We calculated the maximum shift of a host atom and defect formation energy of 11 point defects in crystals that contain carbon with MACE-MPA-0. The runs were done in MACE. The table shows the results.

```
crystal	crystal structure	defect	max. shift of a host atom (Å)	defect formation energy (eV)
TiSi4C5	Cm	Si vacancy (site 4 of 4), cell of 29 atoms	0.393	5.89
Sc2CS	R3m	Sc vacancy (13-fold site), cell of 27 atoms	0.337	3.65
Si5PbC6	P3m1	Si-on-C antisite (site 2 of 6), cell of 36 atoms	0.368	2.98
Ti2CN	Pmm2	N interstitial, cell of 33 atoms	1.142	0.24
LaC2	I4/mmm	H interstitial, cell of 25 atoms	0.078	0.05
Si9SnC2	Cm	H interstitial, cell of 37 atoms	0.908	-0.05
VAlC2	R3m	H interstitial, cell of 29 atoms	0.195	-0.13
TiSiC2	P3m1	Ti-on-Si antisite, cell of 36 atoms	0.243	-0.54
Si4C	C2/m	C-on-Si antisite (site 2 of 4), cell of 30 atoms	0.444	-1.02
Zr3C2	R-3c	C interstitial, cell of 31 atoms	0.128	-1.17
Si2Ge3C	P3m1	O interstitial, cell of 25 atoms	0.461	-2.85
```

The maximum shift of a host atom varies without a clear pattern as the defect formation energy changes. The defect formation energy ranges from -2.85 eV for the O interstitial in Si2Ge3C to 5.89 eV for the Si vacancy in TiSi4C5.

Defect energies here are for neutral defects. Atoms come from or go to the pure elements.